# Calculated maximum gap near the Fermi level, distance to the site's neighbours and maximum atomic spin moment for point defects in crystals that contain aluminium

For 8 point defects in crystals that contain aluminium, the table gives maximum gap near the Fermi level, distance to the site's neighbours and maximum atomic spin moment. Everything in it was computed with PBE in VASP.

```
crystal  crystal structure                      defect  max. gap near the Fermi level (eV)  mean distance to neighbours (Å)  max. spin moment of an atom (μB)
AlN            zinc blende                    6.25% Zn                                3.14                           2.0283                               0.1
CsAlO2               Fd-3m  Zn-doped, cell of 32 atoms                                4.00                           1.9531                               0.1
AlBN2                P-4m2  Pb-doped, cell of 32 atoms                                2.14                           2.1625                               0.1
Al5GaN6               P31m  Pb-doped, cell of 36 atoms                                1.82                           2.2548                               0.2
GaAlN2                P3m1  Pb-doped, cell of 36 atoms                                1.40                           2.2583                               0.2
ScAlO3                 R3c                    12.5% Pb                                2.22                           2.2993                               0.3
Al2O3                 R-3c   N-doped, cell of 40 atoms                                4.20                           1.9681                               0.5
Al2GaN3                 Cm  Ti-doped, cell of 36 atoms                                3.27                           2.0022                               0.7
```

- At the top end for distance to the site's neighbours is ScAlO3 with 12.5% Pb with 2.2993 Å. At the bottom is Zn-doped CsAlO2 with 1.9531 Å.
- Crystals with a larger distance to the site's neighbours mostly have a smaller maximum gap near the Fermi level, though not in every case.
- One exception is ScAlO3 with 12.5% Pb compared with Pb-doped Al5GaN6: the distance to the site's neighbours of ScAlO3 with 12.5% Pb is larger (2.2993 Å against 2.2548 Å), but its maximum gap near the Fermi level is larger, at 2.22 eV against 1.82 eV.